This table covers 10 films that contain bismuth. Its columns show the work function and density of states near the Fermi level. Each value is the result of a calculation with PBE, done in GPAW. Before these calculations, the structures had been relaxed with PBEsol.

| crystal | crystal structure | film | work function (eV) | DOS within 0.2 eV of the Fermi level (states/eV per atom) |
|---|---|---|---|---|
| BiSb3(11-20) | R3m | 4.4 Å | 4.082 | 0.2 |
| CuBi(11-20) | NiAs type | 8.7 Å | 4.174 | 0.3 |
| MgBi(11-20) | – | 9 Å, Mg at the surface | 3.609 | 0.4 |
| CuAuBi(100) | P4/nmm | 4.2 Å | 3.979 | 0.5 |
| PtBi2(100) | I4/mmm | 8.5 Å | 4.340 | 0.5 |
| Ba2BiSb2(001) | Immm | 15.0 Å | 1.473 | 0.5 |
| InAu2SnBi2(11-20) | R3m | 9.4 Å | 4.086 | 0.5 |
| PbBi(110) | P4/mmm | 7.3 Å | 3.789 | 0.6 |
| MnGaFeBi(100) | Pmn2_1 | 4.1 Å | 4.190 | 1.0 |
| Zr2GaBi(010) | Amm2 | 3.9 Å | 3.974 | 1.3 |

Knowing the work function of a crystal in this table tells you little about its density of states near the Fermi level.